The table below lists the calculated change in volume per atom and distance to the site's neighbours of 13 point defects in crystals that contain strontium, obtained with r2SCAN in VASP 6.6.1.

| crystal | crystal structure | defect | change in volume (%) | mean distance to neighbours (Å) |
|---|---|---|---|---|
| SrC2 | I4/mmm | La-doped, cell of 24 atoms | -2.20 | 2.85 |
| SrCu4As2 | R-3m | Lu-doped, cell of 28 atoms | -3.02 | 3.22 |
| SrSiO3 | cubic perovskite | Ag-doped, cell of 40 atoms | -0.59 | 2.60 |
| SrO | rock salt | Lu-doped, cell of 32 atoms | -2.15 | 2.34 |
| SrCuAs | P6_3/mmc | 12.5% Sn | 2.64 | 2.55 |
| SrGaCu2 | R-3m | 12.5% Cd | 1.34 | 2.58 |
| SrPtAs | P6_3/mmc | 25% Ca | -2.41 | 3.22 |
| SrSi2 | P4_132 | 12.5% Ge | 1.22 | 2.46 |
| SrCuP | P6_3/mmc | 12.5% Cd | 2.73 | 2.52 |
| SrCuSb | P6_3/mmc | 25% Sc | -6.94 | 3.01 |
| BaSrZrGeO6 | F-43m | La-doped, cell of 40 atoms | -0.37 | 2.76 |
| SrHfO3 | Pnma | Ta-doped, cell of 40 atoms | -0.39 | 2.03 |
| Sr3V2O8 | R-3m | 25% Sn | 2.78 | 1.93 |

Similar change in volume per atom does not guarantee similar distance to the site's neighbours, as SrCuP with 12.5% Cd (2.73 %, 2.52 Å) and Sr3V2O8 with 25% Sn (2.78 %, 1.93 Å) show. Next, set change in volume per atom against distance to the site's neighbours. On the whole, the crystals with a larger change in volume per atom are those with a smaller distance to the site's neighbours. SrCuAs with 12.5% Sn runs against this trend. Its change in volume per atom is larger than that of Ta-doped SrHfO3 (2.64 % against -0.39 %), yet its distance to the site's neighbours is larger (2.55 Å against 2.03 Å). The 3 crystals that contain arsenic have a mean distance to the site's neighbours of 3.00 Å. The others average 2.51 Å.